### Crystals that contain magnesium and their calculated Fermi velocity, density of states near the Fermi level and formation energy

We used Quantum ESPRESSO with LDA to calculate the Fermi velocity, density of states near the Fermi level and formation energy of 8 crystals that contain magnesium, and the table summarizes what came out.

```
crystal      structure  mean Fermi velocity (×10⁵ m/s)  DOS within 0.2 eV of the Fermi level (states/eV per atom)  formation energy (eV/atom)
SrMgScCd          P4mm                           2.884                                                       0.97                      -0.164
MgHgSb    half-Heusler                           7.081                                                       0.61                      -0.057
MgCd              R-3m                          12.392                                                       0.37                      -0.073
LiMg2Sn             Cm                           8.966                                                       0.33                      -0.174
MgCd            P4/mmm                          12.568                                                       0.32                      -0.129
LiMgSb    half-Heusler                           5.881                                                       0.20                      -0.426
MgAuSb    half-Heusler                           7.109                                                       0.18                      -0.465
MgAgSb    half-Heusler                           7.385                                                       0.16                      -0.277
```

MgHgSb stands out with the highest formation energy, -0.057 eV/atom, whereas the lowest value, -0.465 eV/atom, is found for MgAuSb. There is a general tendency for the density of states near the Fermi level to be higher where the formation energy is higher. MgCd (R-3m) and SrMgScCd go against this tendency: with a formation energy of -0.073 eV/atom, MgCd (R-3m) exceeds SrMgScCd (-0.164 eV/atom) in this respect, yet its density of states near the Fermi level, 0.37 states/eV per atom, is lower than that of SrMgScCd, 0.97 states/eV per atom. The 4 crystals that contain antimony have a mean formation energy of -0.306 eV/atom, compared with -0.135 eV/atom for the others.